**Bulk modulus, transverse speed of sound, maximum zone-centre phonon frequency without LO shift and Young's modulus of crystals of space group Pmm2**

Here are 9 crystals of space group Pmm2, each with its bulk modulus, transverse speed of sound, maximum zone-centre phonon frequency without LO shift and Young's modulus. The numbers come from calculations with PET-OMat-S, run in UPET.

```
crystal       bulk modulus (GPa)  transverse speed of sound (km/s)  max. phonon at Γ, no LO shift (cm⁻¹)  Young's modulus (GPa)
Cu4Ag3Pt                     127                               1.8                                 207.5                  101.9
In2Ni3Cu3Sb2                 101                               1.9                                 252.2                   85.5
TiTaSi2                      123                               2.5                                 408.4                  126.4
Fe3CoNi5Pt3                  146                               2.7                                 249.8                  228.9
FeNi2Pd                      137                               2.9                                 258.3                  202.4
Nb3AlRhMo3                   200                               3.2                                 328.5                  235.6
Hf3W5N8                      335                               3.3                                 642.9                  437.7
TaNb3As2P2                   175                               3.4                                 362.5                  244.8
TaVMo2P4                     191                               4.0                                 413.2                  304.4
```

At the top of the transverse speed of sound scale sits TaVMo2P4, with 4.0 km/s. At the bottom sits Cu4Ag3Pt, with 1.8 km/s. In most cases, the crystals with the higher Young's modulus also show the higher transverse speed of sound. The tendency does not hold for Cu4Ag3Pt and In2Ni3Cu3Sb2. Of the two, Cu4Ag3Pt has the higher Young's modulus, at 101.9 GPa compared with 85.5 GPa. But its transverse speed of sound of 1.8 km/s is lower than the 1.9 km/s of In2Ni3Cu3Sb2. Split the table in two. The 3 crystals that contain tantalum average 3.3 km/s in transverse speed of sound, and the remaining ones average 2.6 km/s.